Results for point defects in crystals that contain cobalt: density of states near the Fermi level and maximum atomic spin moment

We calculate density of states near the Fermi level and maximum atomic spin moment for 11 point defects in crystals that contain cobalt with PBEsol, running GPAW, and list the results below.

```
crystal,crystal structure,defect,DOS within 0.4 eV of the Fermi level (states/eV per atom),max. spin moment of an atom (μB)
MnCo2Ge,Heusler,12.5% V,0.5,3.0
Al9Co7,Pm-3m,"Al-on-Co antisite (site 2 of 3), cell of 32 atoms",0.5,0.4
CoS2,Pa-3,"Cl-doped, cell of 24 atoms",0.6,0.8
ZrCo2Si2,I4/mmm,"Si-on-Zr antisite, cell of 25 atoms",0.6,0.1
Fe2Co3Cu3,P-4m2,16.7% Ni,0.8,2.6
Fe2Co6NiSi3,P-3m1,16.7% Ge,0.8,2.7
Fe3Co,R-3m,20% Ni,0.9,2.4
Fe2Co3Ni3,P4mm,12.5% Ru,1.0,2.8
FeCo2Si,Heusler,"Rh-doped, cell of 32 atoms",1.1,2.7
CoCu2,fluorite,25% Ru,1.2,1.4
FeCo,P3m1,16.7% Ni,1.4,2.2
```

The 6 crystals that contain iron have a mean density of states near the Fermi level of 1.0 states/eV per atom. The others average 0.7 states/eV per atom. Comparing the density of states near the Fermi level with the maximum atomic spin moment across the table reveals no clear pattern.